The table lists the calculated maximum zone-centre phonon frequency without LO shift, minimum optical phonon frequency and mean nearest-neighbour distance of 10 crystals of three elements. All values were obtained with PET-MAD-S 1.6 in UPET 0.3.1.

```
crystal,structure,"max. phonon at Γ, no LO shift (cm⁻¹)",min. optical phonon at Γ (cm⁻¹),mean nearest-neighbour distance (Å)
Si5GeN8,Pm,1038.41,155.53,1.74
Mg4GaBi,R-3m,254.22,63.15,2.77
InBSb2,R3m,541.28,50.85,2.43
Al5Sb2P3,R3m,438.26,42.55,2.43
GaIn3Te4,Cmmm,129.12,34.12,3.07
CuAuSn,R-3m,191.71,32.88,2.62
Hg6Te5S,P-4m2,202.73,17.85,2.79
LiSbSe2,Cm,241.86,-27.09,2.63
AuB3Sb3,Pm,999.64,-74.81,1.99
NbMoC2,P4/mmm,472.65,-150.18,2.21
```

GaIn3Te4 shows the largest mean nearest-neighbour distance in the table, 3.07 Å. The smallest mean nearest-neighbour distance, 1.74 Å, belongs to Si5GeN8. Across the table, the maximum zone-centre phonon frequency without LO shift mostly decreases as the mean nearest-neighbour distance increases. The tendency does not hold for Mg4GaBi compared with CuAuSn. Although the mean nearest-neighbour distance of Mg4GaBi is larger, at 2.77 Å against 2.62 Å, its maximum zone-centre phonon frequency without LO shift of 254.22 cm⁻¹ is higher than the 191.71 cm⁻¹ of CuAuSn. In the table of phonon frequencies, a negative value stands for an imaginary mode. Such a mode shows that the structure is unstable as given.